**Calculated surface energy, band gap and ionisation energy of films with (100) faces**

In the table I have put together the surface energy, band gap and ionisation energy of 7 films with (100) faces. I calculated every value myself in VASP 6.6.1 at the PBEsol level.

| crystal | crystal structure | film | surface energy (J/m²) | band gap (eV) | ionisation energy (eV) |
|---|---|---|---|---|---|
| Ca2PtO4(100) | Pbam | 8.6 Å | 1.888 | 0.34 | 4.1 |
| Sn3PbO8(100) | Cmmm | 10.2 Å | 1.124 | 0.53 | 7.3 |
| Ga2In3P5(100) | C2 | 18.0 Å | 1.095 | 1.12 | 4.7 |
| HfTiO4(100) | C2/m | 10.1 Å | 1.070 | 2.29 | 6.0 |
| Na3VO4(100) | I-42m | 12.5 Å | 0.772 | 2.48 | 5.4 |
| Al4GaSb5(100) | Imm2 | 4.4 Å | 0.532 | 1.30 | 5.1 |
| Al2InSb3(100) | I-4m2 | 4.4 Å | 0.480 | 1.17 | 5.0 |

The band gap and the surface energy mostly move in opposite directions: when the band gap is larger, the surface energy is usually lower. I noticed at least one case that does not fit. With 2.29 eV, the band gap of HfTiO4(100) is larger than the 1.17 eV of Al2InSb3(100), but the surface energy of HfTiO4(100) is higher, at 1.070 J/m² against 0.480 J/m². The band gap ranges from 0.34 eV for Ca2PtO4(100) to 2.48 eV for Na3VO4(100).